### Minimum optical phonon frequency, lattice parameter c and density of crystals of the WC type

For 13 crystals of the WC type, MACE-MPA-0 calculations in MACE yield the minimum optical phonon frequency, lattice parameter c and density shown in the table.

```
crystal  min. optical phonon at Γ (cm⁻¹)  c (Å)  density (g/cm³)
MoN                                513.7   2.86            9.201
VN                                 323.5   2.64            6.160
CrN                                306.7   2.58            6.859
NbP                                236.1   3.31            6.638
MoSb                               208.4   3.52            9.262
TaP                                202.8   3.32           11.390
ZrTe                               174.5   3.87            7.752
CoRh                               157.1   4.19           10.421
TiAl                               155.9   4.61            3.772
MnNi                               152.3   4.08            8.601
HfAl                               134.2   4.71            8.781
CoPd                               125.1   4.26           10.210
NbCu                                75.6   4.64            8.208
```

TaP has the highest density in the table, at 11.390 g/cm³, and TiAl the lowest, at 3.772 g/cm³. The table shows no clear relation between the density and the minimum optical phonon frequency. MoN and MoSb agree closely in density at 9.201 g/cm³ and 9.262 g/cm³, but their minimum optical phonon frequencies of 513.7 cm⁻¹ and 208.4 cm⁻¹ are clearly apart.